### Density of states near the Fermi level and work function of films that contain aluminium

For 7 films that contain aluminium, this entry gives density of states near the Fermi level and work function as obtained from PBE calculations in GPAW. Relaxed structures served as input, obtained beforehand with PBEsol.

\begin{tabular}{lrrrr}
\hline
crystal & crystal structure & film & DOS within 0.2 eV of the Fermi level (states/eV per atom) & work function (eV) \\
\hline
Al2CS(11-20) & R3m & 10.2 Å & 0.24 & 4.018 \\
TiAl2(010) & Cmmm & 6.0 Å & 0.42 & 4.233 \\
AlCu(10-10) & R-3m & 4.8 Å & 0.46 & 4.325 \\
V2AlIr(110) & – & 8 Å, Al at the surface & 1.02 & 4.390 \\
TiTaAl2(110) & Pmmm & 9.3 Å & 0.90 & 4.486 \\
Al5Ni2(110) & – & 10 Å, Ni at the surface & 0.50 & 4.496 \\
MnAlGaCo(110) & – & 8 Å, Ga at the surface & 0.78 & 4.722 \\
\hline
\end{tabular}

The density of states near the Fermi level and the work function mostly rise together in this table. Compared with Al5Ni2(110), V2AlIr(110) has a higher density of states near the Fermi level, 1.02 states/eV per atom against 0.50 states/eV per atom. Even so, its work function of 4.390 eV is smaller than that of Al5Ni2(110), 4.496 eV. The density of states near the Fermi level ranges from 0.24 states/eV per atom for Al2CS(11-20) to 1.02 states/eV per atom for V2AlIr(110).